Here we look at 18 crystals of three elements. For each one, the table gives the longitudinal speed of sound, volume per atom, transverse speed of sound and Poisson's ratio as calculated with PET-OMat-S using UPET.

```
crystal   structure  longitudinal speed of sound (km/s)  volume per atom (Å³)  transverse speed of sound (km/s)  Poisson's ratio
Ti4TaC5        R-3m                                8.45                  10.4                              5.05             0.22
TiNbCo4      P4_122                                6.32                  12.4                              3.53             0.27
TaNbC2         Pmm2                                6.20                  11.7                              3.12             0.33
TiV2Fe3       P-3m1                                6.09                  12.2                              2.86             0.36
VGaCo2        Pm-3m                                5.98                  12.1                              3.30             0.28
Ni3PdSi8      Pm-3m                                5.90                  14.1                              2.31             0.41
Al8SbAs7         Pm                                5.63                  24.3                              3.23             0.25
Hf3InN4       Pm-3m                                5.56                  12.1                              3.08             0.28
MgAs2O6        C2/m                                5.11                  13.1                              2.96             0.25
Ru4SiC3          R3                                4.85                  11.9                              2.19             0.37
PdPt3Si4         Cc                                4.79                  15.3                              2.39             0.33
CoNiPt         Imm2                                4.62                  12.6                              2.59             0.27
YbMnO2         R-3m                                4.43                  12.4                              2.30             0.32
NiCu3Pt        P3m1                                4.01                  13.7                              1.56             0.41
LuZrHf2        Pmm2                                3.79                  23.9                              2.23             0.23
Cd5TeSe4      I-4m2                                3.41                  31.1                              1.68             0.34
AlGaBi2         R3m                                3.18                  33.8                              1.81             0.26
Li2InPb     Heusler                                2.71                  21.0                              1.49             0.28
```

One trend stands out: when the volume per atom is larger, the longitudinal speed of sound is in most cases lower. Not every pair follows it. Compare Al8SbAs7 and YbMnO2: the volume per atom of Al8SbAs7 is 24.3 Å³, that of YbMnO2 is 12.4 Å³, but for the longitudinal speed of sound we find 5.63 km/s for Al8SbAs7 and 4.43 km/s for YbMnO2, so the longitudinal speed of sound of Al8SbAs7 is higher. Splitting the table into two groups helps. Those that contain carbon, 3 crystals in all, average 11.3 Å³ in volume per atom, compared with 17.6 Å³ for the rest.